Calculations with PBE in GPAW 26.7.0 give the density, volume per atom and formation energy for the 12 crystals that contain lanthanum in the table below. Note the difference in origin: the mean atomic mass follows from the formula, while the other values were calculated.

```
crystal       structure  density (g/cm³)  volume per atom (Å³)  mean atomic mass (u)  formation energy (eV/atom)
LaScNb2O8           I-4             5.41                 12.74                 41.47                       -3.06
LaCe2O3           P-3m1             8.04                 16.08                 77.86                       -2.83
Sr2LaNbO6        P4/mmm             5.08                 16.43                 50.30                       -2.68
SrLaCoO4           Cmcm             6.34                 13.08                 49.92                       -2.37
La2AlBiO6        P4/mmm             7.00                 14.47                 60.98                       -2.29
LaTaPb2O6            R3             8.53                 16.15                 83.03                       -2.27
LaAlS3            I-4m2             3.31                 26.28                 52.41                       -1.50
La2CdTe4          I-42d             6.57                 32.52                128.66                       -1.16
La2Al4Ag3Pd3       Amm2             7.25                 19.63                 85.72                       -0.60
LaPd2Ge3         P6/mmm             8.11                 19.45                 94.94                       -0.59
LaZrFe4Si4         C2/m             6.26                 15.02                 56.59                       -0.58
LaNi3Sn2         P6/mmm             8.10                 18.88                 92.07                       -0.32
```

Of all the crystals in the table, LaTaPb2O6 has the highest density, 8.53 g/cm³, and LaAlS3 the lowest, 3.31 g/cm³. As a rule of thumb, a higher mean atomic mass goes with a higher density in this table, with some exceptions. La2CdTe4 and LaTaPb2O6 go against this. Although La2CdTe4 has the higher mean atomic mass of the two (128.66 u and 83.03 u), its density of 6.57 g/cm³ is lower than the 8.53 g/cm³ of LaTaPb2O6. The volume per atom explains the result. For La2CdTe4 it is 32.52 Å³, for LaTaPb2O6 only 16.15 Å³, and this difference outweighs the heavier atoms of La2CdTe4, so La2CdTe4 is less dense. A further exception is found for LaAlS3 and LaScNb2O8. The mean atomic mass of LaAlS3 is higher (52.41 u against 41.47 u), but its density of 3.31 g/cm³ is lower than the 5.41 g/cm³ of LaScNb2O8. Density is mean atomic mass over volume per atom. In LaAlS3 the atoms are heavier than in LaScNb2O8, but they are also spread out more, 26.28 Å³ versus 12.74 Å³ per atom, and that is what makes LaAlS3 the less dense crystal.